### Calculated band gap, density and volume per atom for crystals of space group C2/m

This section reports calculated band gap, density and volume per atom for 16 crystals of space group C2/m. All values come from PBE+D3(BJ) calculations carried out in GPAW.

| crystal | band gap (eV) | density (g/cm³) | volume per atom (Å³) |
|---|---|---|---|
| Bi4AsTe4I | 0.00 | 7.85 | 32.767 |
| Hf3Te2Se2S2 | 0.00 | 7.34 | 25.459 |
| InAgCl4 | 1.80 | 4.05 | 24.925 |
| VPtTe4 | 0.00 | 8.53 | 24.545 |
| GaAgCl4 | 1.88 | 3.86 | 22.925 |
| ZrHf2Se2S4 | 0.54 | 5.99 | 22.625 |
| AlAgCl4 | 2.92 | 3.43 | 22.338 |
| TaNb2Se6 | 0.00 | 7.47 | 20.764 |
| TiPtSe4 | 0.00 | 7.46 | 20.740 |
| HfPtS4 | 0.40 | 6.89 | 20.142 |
| ZnPS3 | 2.05 | 3.31 | 19.305 |
| Pt2Se3S | 0.00 | 9.52 | 19.165 |
| NbPtS4 | 0.00 | 6.13 | 18.789 |
| PtSeS | 0.00 | 9.18 | 18.451 |
| ZrHfN2Cl2 | 1.96 | 5.99 | 17.023 |
| NiPtO4 | 0.47 | 7.86 | 11.194 |

Taken as a whole, the table suggests that a smaller band gap usually accompanies a higher density. One departure from the trend involves NiPtO4 and NbPtS4. The density is 7.86 g/cm³ for NiPtO4 and 6.13 g/cm³ for NbPtS4, whereas the band gap is 0.47 eV and 0.00 eV respectively, so the band gap of NiPtO4 is larger despite its higher density. The density increases steadily through the series AlAgCl4 3.43 g/cm³, GaAgCl4 3.86 g/cm³, InAgCl4 4.05 g/cm³, which differs only in one element taken from successive rows of the same group. In terms of density, Pt2Se3S (9.52 g/cm³) and ZnPS3 (3.31 g/cm³) mark the two ends of the range. Splitting the table, the 3 entries that contain silver average 3.78 g/cm³ in density, compared with 7.19 g/cm³ for the others. Calculated band gaps from PBE+D3(BJ) generally fall short of measured ones.